## Calculated maximum shift of a host atom and outward shift of the neighbours of point defects in crystals that contain gallium

The maximum shift of a host atom and outward shift of the neighbours listed here for 7 point defects in crystals that contain gallium are calculated values (GFN1-xTB, tblite).

```
crystal	crystal structure	defect	max. shift of a host atom (Å)	mean outward shift of neighbours (Å)
GaInP2	P3m1	Ga-on-In antisite, cell of 36 atoms	0.19	-0.153
MgGa4CdO8	F-43m	O vacancy (next to 1 Cd and 3 Ga), cell of 27 atoms	1.13	-0.109
AlGa3O6	Cm	Al-on-Ga antisite (site 1 of 3), cell of 30 atoms	0.05	-0.041
Ga2O3	C2/m	O vacancy (site 2 of 3), cell of 29 atoms	0.54	-0.027
ScAl2GaP4	P4/mmm	Ga-on-Sc antisite, +3% biaxial strain in the (001) plane, cell of 32 atoms	0.08	0.056
Ga3AlAs4	Cm	As-on-Ga antisite (site 2 of 3), +1% biaxial strain in the (001) plane, cell of 32 atoms	0.56	0.145
GaAlAs2	P-4m2	As-on-Ga antisite, cell of 64 atoms	0.17	0.167
```

The O vacancy in MgGa4CdO8 has the largest maximum shift of a host atom in the table (1.13 Å), and the Al-on-Ga antisite in AlGa3O6 has the smallest maximum shift of a host atom (0.05 Å). Here the outward shift of the neighbours gives no clear indication of the maximum shift of a host atom. Crystals that contain aluminium (4 in the table) average 0.22 Å in maximum shift of a host atom, while the others average 0.62 Å.